# Computed values of ionisation energy, effective hole mass, layer spacing and minimum direct gap for sheets that contain selenium

The table below contains 8 sheets that contain selenium, together with their ionisation energy, effective hole mass, layer spacing and minimum direct gap as calculated in VASP with r2SCAN+rVV10.

| crystal | form | ionisation energy (eV) | hole mass (mₑ) | layer spacing (Å) | minimum direct gap (eV) |
|---|---|---|---|---|---|
| InSe | 2 layers | 5.95 | 2.969 | 8.50 | 1.55 |
| MoSe2 | 2 layers | 5.37 | 1.399 | 6.57 | 1.53 |
| WMoSe4 | 2 layers | 5.31 | 1.345 | 6.58 | 1.51 |
| Mo2SeS3 | 2 layers | 5.89 | 1.327 | 6.45 | 1.66 |
| AgBiP2Se6 | 2 layers | 5.74 | 1.116 | 6.76 | 1.88 |
| PtSnSe4 | 3 layers | 5.68 | 0.366 | 5.96 | 0.99 |
| Sb4Te3Se3 | 2 layers | 5.06 | 0.218 | 10.17 | 0.41 |
| SnSe | 3 layers | 4.65 | 0.209 | 5.78 | 1.40 |

The minimum direct gap is largest for AgBiP2Se6, at 1.88 eV, and smallest for Sb4Te3Se3, at 0.41 eV. In most cases, the crystals with a larger minimum direct gap are also those with a higher ionisation energy. An exception is found in WMoSe4 and PtSnSe4: although the minimum direct gap of WMoSe4 is larger (1.51 eV against 0.99 eV), its ionisation energy is lower than that of PtSnSe4 (5.31 eV against 5.68 eV).